Minimum optical phonon frequency, mean nearest-neighbour distance, density and band gap calculated for crystals that contain hydrogen

Here the minimum optical phonon frequency, mean nearest-neighbour distance, density and band gap of 10 crystals that contain hydrogen are shown. Each value was calculated in VASP 6.6.1, with PBEsol as the method.

\begin{tabular}{lrrrr}
\hline
crystal & min. optical phonon at Γ (cm⁻¹) & mean nearest-neighbour distance (Å) & density (g/cm³) & band gap (eV) \\
\hline
AcH2 (fluorite) & 815 & 2.528 & 7.643 & 0.000 \\
Ag2H2SeO (Pm) & 45 & 1.566 & 5.939 & 0.000 \\
ErH2 (fluorite) & 913 & 2.229 & 8.245 & 0.000 \\
CaYGeH (P-6m2) & -53 & 2.478 & 3.895 & 0.000 \\
ScTaH2 (Pmmm) & 143 & 1.923 & 8.477 & 0.000 \\
BaHI (P4/nmm) & 63 & 2.936 & 5.363 & 2.416 \\
NaLi3H8N4 (C2) & -57 & 1.311 & 1.281 & 2.619 \\
KLiH2S2 (P-4m2) & -206 & 1.885 & 1.600 & 2.978 \\
ScHO2 (Pmn2\_1) & 157 & 1.420 & 3.482 & 4.420 \\
CsPH2O4 (P2\_1) & 37 & 1.460 & 3.307 & 5.307 \\
\hline
\end{tabular}

When the crystals are compared in pairs, the one with the higher density usually also has the higher minimum optical phonon frequency. Not all crystals follow the trend, as Ag2H2SeO and ScHO2 show. The density is higher for Ag2H2SeO (5.939 g/cm³ versus 3.482 g/cm³), but the minimum optical phonon frequency of Ag2H2SeO, 45 cm⁻¹, is lower than that of ScHO2, 157 cm⁻¹. Another exception is seen when ScTaH2 is compared with AcH2. Although the density of ScTaH2 is higher (8.477 g/cm³ versus 7.643 g/cm³), the minimum optical phonon frequency of ScTaH2 is lower, with 143 cm⁻¹ against 815 cm⁻¹. The lowest minimum optical phonon frequency in this set, -206 cm⁻¹, belongs to KLiH2S2, and the highest minimum optical phonon frequency, 913 cm⁻¹, belongs to ErH2. By convention, imaginary phonon frequencies are listed here as negative numbers. If one of them appears, it is concluded that the structure is not stable in the form given. It should be kept in mind that such calculations cannot tell whether every crystal listed here can actually be made. Some are known only from calculations.